**Formation energy, Young's modulus and maximum zone-centre phonon frequency without LO shift calculated for crystals that contain zirconium**

For 19 crystals that contain zirconium, the formation energy, Young's modulus and maximum zone-centre phonon frequency without LO shift were calculated with PET-OMAD-S using UPET 0.3.1, and the results are collected in the table. The results did not tell us which of these crystals can actually be made, and some of them have so far existed only on paper.

| crystal | structure | formation energy (eV/atom) | Young's modulus (GPa) | max. phonon at Γ, no LO shift (cm⁻¹) |
|---|---|---|---|---|
| ZrHfN2 | Pmmn | -1.9288 | 367.57 | 638.6 |
| Zr5HfCN5 | P3m1 | -1.8275 | 352.37 | 614.1 |
| Zr3CN2 | C2/m | -1.6763 | 358.48 | 588.5 |
| CsRbZrI3Br3 | C2 | -1.5855 | 11.89 | 227.8 |
| Zr2Ti2C3N | R-3m | -1.1559 | 405.29 | 695.0 |
| Zr2Ta2CN | P3m1 | -0.9157 | 207.29 | 609.7 |
| ZrNbSi2 | Pmc2_1 | -0.8465 | 240.39 | 419.1 |
| ZrTa4C5 | R-3m | -0.7716 | 410.03 | 690.8 |
| ZrTa5C6 | P2/m | -0.7605 | 401.06 | 690.4 |
| ZrPtSn2S8 | C2/m | -0.6724 | 58.11 | 322.5 |
| ZrTiV2Si4 | Pm | -0.6538 | 243.46 | 478.4 |
| ZrVSi2 | Pmc2_1 | -0.6529 | 230.58 | 464.8 |
| ScZrGa2Ge2 | Amm2 | -0.6399 | 122.20 | 271.4 |
| CaZrPd2Pb | Cmmm | -0.6017 | 85.16 | 218.0 |
| Zr2V2ReW | C2/m | -0.2054 | 125.49 | 326.3 |
| ZrHfIn | Ima2 | -0.1578 | 136.76 | 246.2 |
| ZrHfW2Mo2 | Imm2 | -0.1452 | 165.98 | 306.7 |
| ZrZnH6 | R-3m | -0.0649 | 86.65 | 1238.1 |
| Zr3Hf | Cu3Au type | 0.0370 | 34.14 | 144.7 |

A higher maximum zone-centre phonon frequency without LO shift tended to go with a higher Young's modulus in this set. ZrZnH6 did not follow this tendency. Its maximum zone-centre phonon frequency without LO shift was higher than that of ZrTiV2Si4 (1238.1 cm⁻¹ against 478.4 cm⁻¹), yet its Young's modulus was lower, at 86.65 GPa against 243.46 GPa. In this set, the Young's modulus was highest for ZrTa4C5, with 410.03 GPa, and lowest for CsRbZrI3Br3, with 11.89 GPa. We compared the 6 crystals that contain carbon with the rest: their mean Young's modulus was 355.75 GPa, compared with 146.80 GPa for the others.